This page gives calculated minimum optical phonon frequency, elastic constant C13, Debye temperature and shear modulus for 12 crystals of space group I-4m2 that contain nitrogen. The calculations were done in UPET 0.3.1 at the PET-OMAD-S level.

```
crystal    min. optical phonon at Γ (cm⁻¹)  C13 (GPa)  elastic Debye temperature (K)  shear modulus (GPa)
Al2GaN3                             203.83      147.4                            759                109.1
TiMoN                               183.52      165.8                            547                104.3
TiAlN                               220.90      139.1                            571                 63.4
GaIn2N3                              98.13      121.3                            418                 61.6
AlSnBrN2                             85.03       84.0                            443                 60.3
Ga3AsN2                              97.50       97.2                            403                 51.7
YAl2In2N5                            71.47      114.9                            432                 51.3
Ga3As2N                              65.96       66.6                            359                 46.0
Al2InAsN2                           116.78      102.4                            409                 45.2
Al2InSbN2                            90.49       93.4                            317                 30.7
In3As2N                              42.29       58.4                            254                 28.6
AlIn2Sb2N                            44.09       52.1                            232                 23.3
```

On the whole, the minimum optical phonon frequency and the elastic constant C13 go up together: a higher minimum optical phonon frequency tends to come with a higher elastic constant C13. TiAlN and TiMoN go the other way. Although the minimum optical phonon frequency of TiAlN (220.90 cm⁻¹) is higher than that of TiMoN (183.52 cm⁻¹), the elastic constant C13 of TiAlN (139.1 GPa) is lower than that of TiMoN (165.8 GPa). The highest elastic constant C13 in the table belongs to TiMoN (165.8 GPa), the lowest elastic constant C13 to AlIn2Sb2N (52.1 GPa). Not every crystal in this list is necessarily one that can be made, since calculations of this kind don't show that, and some exist only on paper.